We now look at 12 crystals that contain bromine. Their band gaps, as given below, come from PBEsol calculations carried out in FLEUR. We take the crystal structures as relaxed earlier with r2SCAN. The mean atomic mass is not a calculated result. It follows directly from the chemical formula.

| crystal | structure | mean atomic mass (u) | band gap (eV) |
|---|---|---|---|
| CsSnBr2Cl | P4/mmm | 89.38 | 0.4 |
| K2AgSbBr6 | Fm-3m | 78.72 | 0.7 |
| Rb2SnBr6 | Fm-3m | 85.45 | 1.2 |
| Rb2AgSbBr6 | Fm-3m | 88.00 | 0.7 |
| Cs2SnPbBr6 | Fm-3m | 107.12 | 1.0 |
| Li2AgSbBr6 | Fm-3m | 72.29 | 0.6 |
| Li6BrClO2 | P4/mmm | 18.90 | 4.5 |
| Cs2AgSbBr6 | Fm-3m | 97.49 | 0.7 |
| Ag3SBr | R3 | 87.11 | 0.5 |
| Na2AgSbBr6 | Fm-3m | 75.50 | 0.7 |
| Cs4CdPb3Br12 | Im-3m | 111.22 | 1.5 |
| KPbBr3 | cubic perovskite | 97.20 | 1.6 |

In this table, the band gap and the mean atomic mass show no clear relation to each other. For the 6 crystals that contain silver, the mean band gap comes to 0.6 eV. The remaining crystals average 1.7 eV.

Whether every one of these crystals can be made is not something these calculations can answer. Some exist only as calculated structures.